This page collects calculated transverse speed of sound and Young's modulus for 11 crystals of four elements. The calculations used Stillinger-Weber as implemented in LAMMPS. Mean atomic masses come directly from the formulas, not from the calculations.

| crystal | structure | transverse speed of sound (km/s) | Young's modulus (GPa) | mean atomic mass (u) |
|---|---|---|---|---|
| Zn3CdSeS3 | Cm | 2.8 | 94 | 60.46 |
| Zn4TeSeS2 | Amm2 | 2.7 | 93 | 66.53 |
| Zn4Cd2Se3S3 | Cm | 2.7 | 91 | 68.29 |
| ZnCd3Se3S | R3m | 2.5 | 84 | 83.95 |
| Cd3Hg3SeS5 | P3m1 | 2.2 | 78 | 98.19 |
| Zn5CdTe3Se3 | P3m1 | 2.2 | 74 | 88.25 |
| Cd8Te6SeS | Pmm2 | 2.0 | 58 | 110.99 |
| Hg5TeSeS3 | Imm2 | 1.5 | 52 | 130.57 |
| Hg5TeSe2S2 | I-4m2 | 1.5 | 49 | 135.26 |
| CdHg3Te3Se | Pmm2 | 1.5 | 45 | 146.99 |
| ZnHg4Te4Se | I-4 | 1.4 | 43 | 145.71 |

Sorting by Young's modulus roughly sorts by transverse speed of sound too: a higher Young's modulus mostly goes with a higher transverse speed of sound.